With PBEsol in GPAW, the band gap and electron affinity were calculated for 14 films that contain selenium. The results are listed in the table. Before these calculations, the structures had been relaxed with PBE.

| crystal | crystal structure | film | band gap (eV) | electron affinity (eV) |
|---|---|---|---|---|
| Na2Se(110) | – | 10 Å, Na at the surface | 2.00 | 2.621 |
| Bi2SeO2(101) | I4/mmm | 3.7 Å | 1.56 | 3.388 |
| Cd2Hg2SeS3(11-20) | P3m1 | 4.3 Å | 1.91 | 3.922 |
| ZnSe(10-10) | wurtzite | 7.0 Å | 1.82 | 3.980 |
| ZnHg2Se2S(010) | Cm | 4.2 Å | 1.63 | 3.985 |
| Si2SeO3(0001) | – | 7 Å, Se at the surface | 2.30 | 4.135 |
| Cd3TeSeS(010) | Imm2 | 6.6 Å | 1.18 | 4.232 |
| BeCd2Se2S(010) | Imm2 | 18.4 Å | 1.20 | 4.309 |
| Cd2SeS(11-20) | R-3m | 4.0 Å | 1.07 | 4.331 |
| CuSbSe2(010) | Pnma | 8.1 Å | 0.30 | 4.423 |
| InCuSe2(110) | I-42d | 8.3 Å | 0.58 | 4.486 |
| GaPSe4(100) | I-4 | 12.0 Å | 1.28 | 4.582 |
| Ge3SeO5(001) | – | 11 Å, Se at the surface | 1.26 | 4.750 |
| CdSe(10-10) | wurtzite | 15.2 Å | 0.93 | 4.808 |

Crystals with a larger band gap mostly have a smaller electron affinity. This is a tendency, not a strict rule. One exception is Si2SeO3(0001) compared with Bi2SeO2(101): Si2SeO3(0001) has the larger band gap of the two (2.30 eV against 1.56 eV), yet its electron affinity is larger (4.135 eV against 3.388 eV).